This table gathers calculated values of lattice parameter a and bulk modulus for 14 crystals of space group P6_3/mmc that contain nitrogen. The calculations used PBEsol and were run in the unnamed plane-wave code.

```
crystal  a (Å)  bulk modulus (GPa)
Ti3GaN2   2.98              195.62
NbMoN2    2.88              357.70
YN        3.99              138.63
ScN       3.69              171.39
YNbN2     3.16              252.69
Ti3InN2   3.03              180.29
Zr2TiN    3.17              140.79
TaN       2.91              356.97
ScTi2N    3.02              121.91
Hf2SN2    3.56              179.94
Ti3AlN2   2.97              189.92
Zr2AlN    3.22              151.76
V2InN     2.99              172.17
Ti2SiN    2.95              195.58
```

Among these crystals, NbMoN2 has the highest bulk modulus (357.70 GPa) and ScTi2N the lowest (121.91 GPa). As a general tendency, the bulk modulus is lower in crystals whose lattice parameter a is larger. Compare Hf2SN2 and ScTi2N: the lattice parameter a is larger for Hf2SN2 (3.56 Å against 3.02 Å), while the bulk modulus of Hf2SN2 is higher (179.94 GPa against 121.91 GPa).